Calculated maximum atomic spin moment and density of states near the Fermi level of crystals of space group P-6m2

Listed below are the maximum atomic spin moment and density of states near the Fermi level of 8 crystals of space group P-6m2, each computed at the LDA level with SIESTA.

\begin{tabular}{lrr}
\hline
crystal & max. spin moment of an atom (μB) & DOS within 0.2 eV of the Fermi level (states/eV per atom) \\
\hline
ReMoTe4 & 0.0 & 0.645 \\
TaReS4 & 0.0 & 0.707 \\
ReMoSe4 & 0.0 & 0.554 \\
TiReTe2S2 & 0.0 & 0.829 \\
Co3Pt2Re3 & 0.7 & 1.036 \\
NbVSe4 & 0.9 & 0.700 \\
MnCo3 & 1.1 & 1.384 \\
Co2CuAg & 1.5 & 1.121 \\
\hline
\end{tabular}

Among these crystals, the density of states near the Fermi level reached its maximum of 1.384 states/eV per atom for MnCo3 and its minimum of 0.554 states/eV per atom for ReMoSe4. A tendency was seen for the density of states near the Fermi level to be higher in crystals with a larger maximum atomic spin moment.

Compared with TiReTe2S2, NbVSe4 had a larger maximum atomic spin moment (0.9 μB against 0.0 μB) but a lower density of states near the Fermi level (0.700 states/eV per atom against 0.829 states/eV per atom), contrary to the trend. Averaged over the 3 crystals that contain cobalt, the density of states near the Fermi level was 1.180 states/eV per atom, whereas the average over the rest was 0.687 states/eV per atom.